Calculations with r2SCAN in the unnamed code give the volume per atom, elastic constant C33 and transverse speed of sound of the 10 crystals that contain gold shown in the table.

```
crystal,structure,volume per atom (Å³),C33 (GPa),transverse speed of sound (km/s)
ScAuO2,R-3m,13.800,383.02,2.319
Al2CuAu,P3m1,15.235,226.40,1.822
AuSi,NiAs type,17.912,231.72,1.393
InAg2Au,P-6m2,18.862,140.78,1.355
InAg2Au,P-3m1,18.906,143.27,1.120
AuPS4,I-4,22.950,23.73,1.746
AuSn,NiAs type,22.996,157.11,1.417
In2Au,CdI2 type,23.526,101.81,1.022
LaAuSb2,P4/nmm,26.481,91.36,1.692
Au2HgSiTe4,I-42m,30.962,61.12,1.438
```

A larger volume per atom tends to go with a lower elastic constant C33. AuSn departs from this: its volume per atom is larger than that of InAg2Au (P-6m2) (22.996 Å³ against 18.862 Å³), yet its elastic constant C33 is higher (157.11 GPa against 140.78 GPa).